The table lists the elastic constant C11, Fermi velocity, mean nearest-neighbour distance and density of 12 elemental crystals, calculated with PW91 in SIESTA.

```
crystal  structure  C11 (GPa)  mean Fermi velocity (×10⁵ m/s)  mean nearest-neighbour distance (Å)  density (g/cm³)
Li             bcc      13.71                             8.4                               2.9574            0.579
Ti             fcc     128.24                             3.4                               2.9076            4.573
Zr          P6/mmm     168.34                             3.2                               2.9875            6.572
In             bcc      32.84                            13.8                               3.3226            6.752
Nb          P6/mmm     252.59                             4.5                               2.6768            8.329
Mn             bcc     257.67                             2.6                               2.4227            8.334
Nb             bcc     248.48                             5.5                               2.8672            8.503
Co             fcc     301.99                             3.8                               2.4872            8.995
Ni             fcc     292.97                             2.8                               2.4789            9.049
Ta          P6/mmm     299.16                             4.7                               2.7209           16.201
Au             bcc     156.57                            14.0                               2.8720           17.935
Ir             fcc     547.42                             7.6                               2.7410           21.919
```

The elastic constant C11 is highest for Ir and lowest for Li, at 547.42 GPa and 13.71 GPa respectively. A higher elastic constant C11 mostly goes with a smaller mean nearest-neighbour distance in these crystals. Counter to this, Ir combines a higher elastic constant C11 than Mn (547.42 GPa against 257.67 GPa) with a larger mean nearest-neighbour distance (2.7410 Å against 2.4227 Å).